**Calculated band gaps for crystals that contain phosphorus**

Table of band gaps, calculated with HISS in the unnamed plane-wave code, covering 12 crystals that contain phosphorus. Structures were relaxed beforehand with r2SCAN. The column of mean atomic mass was worked out from the formulae, not calculated. Caution: some of these crystals exist only on paper, and the calculations cannot tell which of them can be made.

```
crystal            mean atomic mass (u)  band gap (eV)
GaBP2 (Cm)                        35.62          2.002
RhP2 (P2_1/c)                     54.95          0.967
Hf4BiAsP2 (P-6m2)                132.48          0.000
In4AsP3 (P-43m)                   78.39          1.477
Al2CuPSe2 (I-4m2)                 51.07          2.424
GaP (zinc blende)                 50.35          2.547
MoP2 (C2/m)                       52.63          0.000
In6Sb5P (Pmm2)                   110.72          0.481
Ga2CuPSe2 (I-4m2)                 65.32          1.746
GaB2P3 (P3m1)                     30.71          1.077
BeAl2SiP4 (I-42m)                 26.87          2.353
AlP (zinc blende)                 28.98          2.632
```

Mean band gap: 2.470 eV for the 3 crystals that contain aluminium, 1.144 eV for the rest. The mean atomic mass broadly runs against the band gap: a larger band gap usually comes with a lower mean atomic mass. Compare In4AsP3 with MoP2: In4AsP3 has the larger band gap (1.477 eV against 0.000 eV) but the higher mean atomic mass (78.39 u against 52.63 u). Al2CuPSe2 and GaB2P3 also go against the trend. Al2CuPSe2 has the larger band gap (2.424 eV against 1.077 eV), yet its mean atomic mass is higher (51.07 u against 30.71 u).